Using the unnamed code with PBEsol, we computed the basal-plane product of resistivity and mean free path, lattice parameter a, Poisson's ratio and elastic constant C13 for a set of 6 crystals of space group I4mm that contain indium, listed in the table that follows.

```
crystal	basal-plane product of resistivity and mean free path (×10⁻¹⁶ Ω m²)	a (Å)	Poisson's ratio	C13 (GPa)
InNiCu	7.9	3.128	0.4071	130
BaIn2AuGe	16.8	4.662	0.3119	49
SrMg2ZnIn	10.1	4.507	0.3482	34
SrMg2AlIn	14.3	4.587	0.3694	33
SrMg2InGe	18.6	4.532	0.2109	25
SrMg2InSn	19.9	4.660	0.2240	23
```

InNiCu stands out with the highest elastic constant C13 in the table (130 GPa), and SrMg2InSn has the lowest elastic constant C13 (23 GPa). On the whole, the elastic constant C13 and the basal-plane product of resistivity and mean free path run against each other: where the elastic constant C13 is higher, the basal-plane product of resistivity and mean free path tends to be smaller. Compare BaIn2AuGe with SrMg2ZnIn: the elastic constant C13 is higher for BaIn2AuGe (49 GPa against 34 GPa), while the basal-plane product of resistivity and mean free path is larger (16.8 ×10⁻¹⁶ Ω m² against 10.1 ×10⁻¹⁶ Ω m²).

Keep in mind that these calculations say nothing about whether every crystal here can be made. Some are known only on paper.